Calculated effective hole mass and effective electron mass of crystals of space group Fm-3m

This table gives calculated values of effective hole mass and effective electron mass for 6 crystals of space group Fm-3m. The calculations were done with LDA (VWN) in FLEUR. The crystal structures used here had already been relaxed with r2SCAN, which is a different method. Only the mean atomic mass column was not calculated in this way: it is taken from the formula. These results do not show whether each crystal can be made in practice, and some of them are known only on paper.

```
crystal     hole mass (mₑ)  electron mass (mₑ)  mean atomic mass (u)
K2NaRhF6              5.86                 1.8                  31.8
KScTi2O6              1.12                 0.5                  27.6
Rb2AgBiCl6            0.41                 0.4                  70.0
Rb2AgSbCl6            0.38                 0.3                  61.3
Li3Sb                 0.28                 0.4                  35.6
Tl3SbBr6              0.08                 0.2                 121.4
```

There is a tendency here: the larger the effective electron mass, the larger the effective hole mass. It does not hold for every pair. Not every pair follows this. The effective hole mass of Li3Sb (0.28 mₑ) is smaller than that of Rb2AgSbCl6 (0.38 mₑ), even though Li3Sb has a larger effective electron mass, 0.4 mₑ against 0.3 mₑ.

Of the crystals in the table, K2NaRhF6 has the largest effective hole mass, at 5.86 mₑ, and Tl3SbBr6 has the smallest, at 0.08 mₑ. The 3 crystals that contain antimony have a mean effective hole mass of 0.25 mₑ, while the rest have a mean of 2.46 mₑ.